### Calculated maximum atomic spin moments of crystals that contain cobalt

For 14 crystals that contain cobalt, the maximum atomic spin moments were calculated with PBE using SIESTA 5.4.2, and the results are collected in the table below. All structures were first relaxed with PBEsol and then used unchanged in the calculations. Unlike the other columns, the mean atomic mass requires no calculation, as it is fixed by the formula.

| crystal | structure | mean atomic mass (u) | max. spin moment of an atom (μB) |
|---|---|---|---|
| CoNiPdPt | Pm | 105 | 1.911 |
| ZnCoO2 | Cm | 39 | 2.378 |
| La2CoO4 | I4/mmm | 57 | 1.533 |
| MnFe2Co2 | Fmmm | 57 | 2.441 |
| TiCo8Mo3 | P-4m2 | 67 | 0.629 |
| Fe3Co2 | I4/mmm | 57 | 2.785 |
| Rb2CoSe2 | Ibam | 78 | 2.248 |
| Mn2CoNi12Pd | I4/mmm | 61 | 3.260 |
| Fe2CoNi8Pt | Amm2 | 70 | 2.877 |
| Co2NiPd | Pmmm | 71 | 1.768 |
| Co3Ni3N2 | P312 | 48 | 0.859 |
| Mg6CoNi2 | P2 | 36 | 0.988 |
| Mn2Fe2Co10NiPd | I4/mmm | 61 | 2.800 |
| FeCo | P2/c | 57 | 2.631 |

Sorting by mean atomic mass does not bring the maximum atomic spin moment into any recognisable order. Fe2CoNi8Pt and Co2NiPd have almost the same mean atomic mass (70 u and 71 u) but clearly different values of maximum atomic spin moment (2.877 μB and 1.768 μB).